### The minimum direct gap and density of crystals that contain niobium

The table below lists the minimum direct gap and density of 14 crystals that contain niobium, which I calculated with MS2 in VASP.

```
crystal           structure  minimum direct gap (eV)  density (g/cm³)
LiNbO3                  R3c                     3.63            4.585
KNbO3                   R3m                     3.08            4.507
Na2TaNbO6               R-3                     2.53            5.782
KNbO3                  P4mm                     2.48            4.517
NaNbO3     cubic perovskite                     2.48            4.296
ScNbPb2O6              Pmm2                     2.33            7.773
ScNbO4                P-4m2                     2.25            5.238
KNbO3      cubic perovskite                     2.25            4.558
LaNbO4                P-4m2                     2.20            6.476
KLiNb2O6                R32                     2.16            4.552
Li2TaNbO6              I4mm                     2.12            5.059
K2TaNbO6              Fm-3m                     1.92            5.755
NbAlPb2O6              Pmm2                     1.83            8.508
LiNbS3                  R3c                     1.07            3.373
```

At one end of the range in density stands NbAlPb2O6 with 8.508 g/cm³, at the other LiNbS3 with 3.373 g/cm³. I can make out no clear relation between density and minimum direct gap in this table. Splitting the table into the 4 crystals that contain lithium and the rest, I find mean values of density of 4.392 g/cm³ and 5.741 g/cm³.